Single layers: electron affinity and band gap

Listed below are 6 single layers together with their electron affinity and band gap, each obtained from an RPBE calculation in Quantum ESPRESSO. The geometries used here are not relaxed with the same method as the properties. They come from an earlier relaxation with PBEsol.

```
crystal   electron affinity (eV)  band gap (eV)
GaInS2                      4.08          2.233
SnSb2Te4                    4.03          0.631
GeSb2Te4                    3.92          0.759
Sb2Se3                      4.66          0.609
ZrHf2S6                     5.07          1.209
PbSb2Te4                    4.09          0.819
```

No clear relationship between the electron affinity and the band gap emerges from this table. Averaged over the 3 crystals that contain tellurium, the electron affinity is 4.01 eV. For the remaining crystals the average is 4.60 eV. The electron affinity ranges from 3.92 eV for GeSb2Te4 up to 5.07 eV for ZrHf2S6. GaInS2 and PbSb2Te4 have almost the same electron affinity (4.08 eV and 4.09 eV) but a clearly different band gap (2.233 eV and 0.819 eV).